# Table of density, formation energy and band gap for crystals of space group Cmc2_1

The values in the table are computed ones: the density, formation energy and band gap of 11 crystals of space group Cmc2_1, from LDA runs in CP2K. Band gaps calculated with LDA are usually smaller than measured ones. As a rule, LDA underestimates volumes slightly, and the densities are therefore slightly overestimated.

| crystal | density (g/cm³) | formation energy (eV/atom) | band gap (eV) |
|---|---|---|---|
| Si5C | 2.5 | 0.298 | 0.00 |
| Al2O3 | 2.7 | -3.207 | 4.32 |
| Si5Ge | 2.8 | 0.116 | 0.37 |
| Si2N2O | 2.9 | -1.964 | 5.94 |
| Si5Sn | 3.1 | 0.193 | 0.26 |
| Si3SnC2 | 4.6 | 0.337 | 0.00 |
| Ge2N2O | 4.7 | -0.904 | 3.33 |
| Ag2SiTe3 | 6.0 | 0.005 | 0.47 |
| Ga3AsN2 | 6.1 | -0.487 | 1.36 |
| ZrTe2 | 6.6 | -0.930 | 0.00 |
| GaIn2N3 | 6.9 | -0.394 | 0.38 |

Most crystals with a larger band gap show a lower formation energy, but this holds as a tendency rather than a rule. The tendency does not hold for Ag2SiTe3 and ZrTe2. The band gap of Ag2SiTe3 is larger, 0.47 eV compared with 0.00 eV, but its formation energy, 0.005 eV/atom, is higher than that of ZrTe2, -0.930 eV/atom. The 3 crystals that contain oxygen have a mean formation energy of -2.025 eV/atom, the others one of -0.108 eV/atom.